## Computed bulk modulus, transverse speed of sound and Young's modulus across crystals of space group R-3m

Here you will find 19 crystals of space group R-3m together with their bulk modulus, transverse speed of sound and Young's modulus. Every value comes from a PET-OMat-S calculation run in UPET 0.3.1.

| crystal | bulk modulus (GPa) | transverse speed of sound (km/s) | Young's modulus (GPa) |
|---|---|---|---|
| Ac4MgHgGe2 | 42 | 1.26 | 36.0 |
| Lu2BiSb | 55 | 1.75 | 75.0 |
| Cd4SnSe5 | 56 | 1.95 | 64.7 |
| MgSnTe2 | 42 | 2.06 | 59.1 |
| LiScTe2 | 35 | 2.12 | 54.5 |
| Zn2TeSe | 67 | 2.13 | 76.7 |
| K2PbP3 | 38 | 2.17 | 51.5 |
| CuIr | 227 | 2.43 | 245.7 |
| FeCoRuGe | 196 | 2.71 | 185.4 |
| Ti2NiRuSi2 | 143 | 2.75 | 115.1 |
| FeNiSi4 | 144 | 3.01 | 118.8 |
| MnFe3 | 170 | 3.15 | 212.2 |
| CrCo3 | 162 | 3.27 | 235.5 |
| Hf4VN5 | 245 | 3.31 | 345.6 |
| Hf3TaC4 | 249 | 3.75 | 441.4 |
| Y4InN5 | 154 | 3.93 | 240.0 |
| Y2Sc2InN5 | 169 | 4.35 | 268.2 |
| Sc5Ga2N7 | 195 | 5.04 | 311.1 |
| ZrTi4N5 | 263 | 5.06 | 374.2 |

Looking at Young's modulus and transverse speed of sound side by side, most crystals with a higher Young's modulus also show a higher transverse speed of sound. One exception is Lu2BiSb. Its Young's modulus is higher than that of K2PbP3 (75.0 GPa against 51.5 GPa), yet its transverse speed of sound is lower (1.75 km/s against 2.17 km/s).

Of the crystals in the table, 5 contain nitrogen. Their mean transverse speed of sound is 4.34 km/s, while the rest average 2.46 km/s. At the upper end of the transverse speed of sound range is ZrTi4N5, with 5.06 km/s. At the lower end is Ac4MgHgGe2, with 1.26 km/s.